Each row of the table is one of 8 crystals that contain germanium, and the columns give the volume per atom and band gap. These numbers were not measured but calculated, with PBEsol in GPAW.

| crystal | structure | volume per atom (Å³) | band gap (eV) |
|---|---|---|---|
| SiGe7 | Cmm2 | 22.54 | 0.0 |
| SiGe5SnC5 | Pm | 13.96 | 0.0 |
| TaWSi2Ge2 | Amm2 | 14.65 | 0.0 |
| GePbSeS | R3m | 23.54 | 0.2 |
| KLiGe2 | Imm2 | 35.15 | 0.4 |
| Ag2GePbSe4 | I-4 | 27.91 | 0.4 |
| GePbTe2 | Pm | 30.65 | 0.5 |
| CaGeSe3 | R3c | 28.36 | 1.0 |

There is a tendency in the table: where the band gap is larger, the volume per atom is usually larger as well. It is a tendency, not a strict law, so some crystals may not follow it. CaGeSe3 does not follow this pattern. Its band gap of 1.0 eV is larger than the 0.4 eV of KLiGe2, yet its volume per atom, 28.36 Å³, is smaller than that of KLiGe2 (35.15 Å³). On average, the band gap is 0.0 eV for the 3 crystals that contain silicon and 0.5 eV for all the others.